Using PBE calculations run in FLEUR, the minimum direct gaps were determined for 11 crystals that contain sulfur. The results are shown below. Unlike the other columns, the mean atomic mass does not come from the calculations. It is fixed by the formula of each crystal.

\begin{tabular}{lrr}
\hline
crystal & mean atomic mass (u) & minimum direct gap (eV) \\
\hline
LiTaS2 (P6\_3/mmc) & 63.0 & 0.75 \\
In2S3 (R-3c) & 65.2 & 0.46 \\
Tl2SnAs2S6 (P-3) & 79.1 & 1.13 \\
BaMgS2 (R-3m) & 56.4 & 2.61 \\
NaInS2 (R-3m) & 50.5 & 2.02 \\
Na2Bi2SO3 (Imm2) & 68.0 & 1.62 \\
Pb2SeS (C2/m) & 131.4 & 0.45 \\
Ge3SnSe3S (R3m) & 75.7 & 0.41 \\
MgCd2S3 (P6\_3mc) & 57.6 & 1.59 \\
Al2CS (P3m1) & 24.5 & 2.18 \\
CdZnS2 (P-4m2) & 60.5 & 1.36 \\
\hline
\end{tabular}

At 2.61 eV, the minimum direct gap of BaMgS2 is largest among these crystals, and at 0.41 eV, that of Ge3SnSe3S is smallest. Sorting the crystals by mean atomic mass reveals a general tendency for the minimum direct gap to be smaller where the mean atomic mass is higher. A counterexample is provided by Tl2SnAs2S6, whose mean atomic mass of 79.1 u is higher than the 65.2 u of In2S3, while its minimum direct gap of 1.13 eV is larger than that of In2S3, which is 0.46 eV. Calculations of this kind do not show whether all of these crystals can actually be made, and some of them exist only on paper.